Using PET-MAD-S 1.6+D3(BJ) in UPET, we obtain the mean nearest-neighbour distance, density and formation energy of 13 crystals that contain indium. The table below lists the results.

```
crystal	structure	mean nearest-neighbour distance (Å)	density (g/cm³)	formation energy (eV/atom)
In2Te5	Cmc2_1	2.8156	5.96	-0.3223
In4SbAs2P	Cm	2.6068	5.50	-0.2994
InAgSe2	I-42d	2.6052	5.75	-0.5035
ZnIn2Se4	I-4	2.4967	5.42	-0.7518
GaInAs2	Amm2	2.4965	5.52	-0.3879
AlIn4P5	R3m	2.4832	4.38	-0.4136
Ga2In2SbAsP2	Pm	2.4512	5.17	-0.3308
YInN2	P-3m1	2.3694	7.16	-1.0501
Sc3InN4	C2/c	2.2250	5.52	-1.7282
ScGaIn2N4	P1	2.0319	5.90	-0.6967
Ga3InN4	Cm	1.9626	6.44	-0.5403
Ga5InN6	P31m	1.9533	6.37	-0.6162
Al5InN6	R3	1.9047	4.17	-1.4062
```

On the whole, the mean nearest-neighbour distance rises with the formation energy, with some exceptions. An exception is Ga2In2SbAsP2: its formation energy of -0.3308 eV/atom is higher than that of InAgSe2 (-0.5035 eV/atom), while its mean nearest-neighbour distance of 2.4512 Å is smaller than that of InAgSe2 (2.6052 Å). The mean nearest-neighbour distance is largest for In2Te5, at 2.8156 Å, and smallest for Al5InN6, at 1.9047 Å. Whether every crystal in this list can be made remains open, since calculations like these do not address it. Some are known only on paper.